### A table of mean nearest-neighbour distance and density for crystals of space group Pm

For this exercise we take 12 crystals of space group Pm and tabulate their mean nearest-neighbour distance and density, values that were calculated with r2SCAN using VASP. Unlike the other columns, the mean atomic mass needs no calculation of this kind, since it follows from the formula.

```
crystal         mean atomic mass (u)  mean nearest-neighbour distance (Å)  density (g/cm³)
CoNi2PtB4                      51.83                                1.963             10.0
NiPt4WMoSi5                   104.94                                2.426             11.9
Ni2PtRuSi4                     65.73                                2.342              8.3
AlGa3SbPN2                     52.11                                2.073              4.8
NbPt2Mo                       144.75                                2.760             15.2
Al2In4B2Sb3As5                 79.67                                2.381              5.3
Sc3In2As3N8                    43.83                                1.974              4.8
AlIn2Sb3                      103.65                                2.744              5.2
AlInAg2Se4                     84.18                                2.465              5.2
Si6Ge3Sn7                      76.09                                2.528              4.7
Si5Ge11                        58.71                                2.403              4.5
TaPt7Si8                      110.70                                2.438             12.1
```

As a rule, though not without exceptions, a larger mean nearest-neighbour distance goes together with a higher mean atomic mass in this table. One exception is Si6Ge3Sn7 compared with NiPt4WMoSi5. Its mean nearest-neighbour distance of 2.528 Å exceeds the 2.426 Å of NiPt4WMoSi5, while its mean atomic mass of 76.09 u is lower than the 104.94 u of NiPt4WMoSi5. Compare NiPt4WMoSi5 and Si5Ge11. Their mean nearest-neighbour distance is almost equal (2.426 Å and 2.403 Å), while the mean atomic mass is 104.94 u for the first and 58.71 u for the second.